Below, 10 crystals that contain tin are listed together with their band gap, effective electron mass and effective hole mass, which were obtained from GLLB-SC calculations in GPAW. Before the values were calculated, the structures were relaxed with rev-vdW-DF2. The values of mean atomic mass were obtained from the formula, not from the calculations.

| crystal | structure | band gap (eV) | electron mass (mₑ) | mean atomic mass (u) | hole mass (mₑ) |
|---|---|---|---|---|---|
| TiSn2SeS5 | P3m1 | 0.6 | 1.01 | 58.3 | 0.59 |
| ZnSnS2 | P-6m2 | 1.0 | 0.83 | 62.1 | 0.51 |
| CdGeSn2O4 | Cm | 1.9 | 0.70 | 60.8 | 1.56 |
| CaSnCl4 | P4/nmm | 5.0 | 0.70 | 50.1 | 3.20 |
| Sn5O6 | P2_1/c | 3.0 | 0.64 | 62.7 | 0.86 |
| ZrSn2SeS5 | P3m1 | 1.4 | 0.54 | 63.1 | 0.62 |
| PtSn2SeS5 | P3m1 | 1.1 | 0.40 | 74.6 | 1.53 |
| Sn3PbO4 | Cm | 2.6 | 0.34 | 78.4 | 1.89 |
| Sn4TeSeS2 | Pm | 0.7 | 0.25 | 93.2 | 0.41 |
| GeSnBi4Te8 | C2/m | 0.8 | 0.14 | 146.3 | 0.11 |

The smallest band gap was calculated for TiSn2SeS5 and the largest for CaSnCl4, with values of 0.6 eV and 5.0 eV respectively. Where the band gap is larger, the effective hole mass is mostly larger too.

This tendency is not followed by Sn5O6 and CdGeSn2O4. Although Sn5O6 has the larger band gap (3.0 eV, compared with 1.9 eV for CdGeSn2O4), its effective hole mass of 0.86 mₑ is smaller than the 1.56 mₑ of CdGeSn2O4. GeSnBi4Te8 and TiSn2SeS5 also depart from the tendency. Although a larger band gap is obtained for GeSnBi4Te8 (0.8 eV, compared with 0.6 eV for TiSn2SeS5), its effective hole mass of 0.11 mₑ is smaller than the 0.59 mₑ found for TiSn2SeS5. The 5 crystals that contain sulfur have a mean band gap of 1.0 eV. For the others, the mean is 2.7 eV.

These calculations do not establish that all of the crystals can be made. Some of them exist only on paper.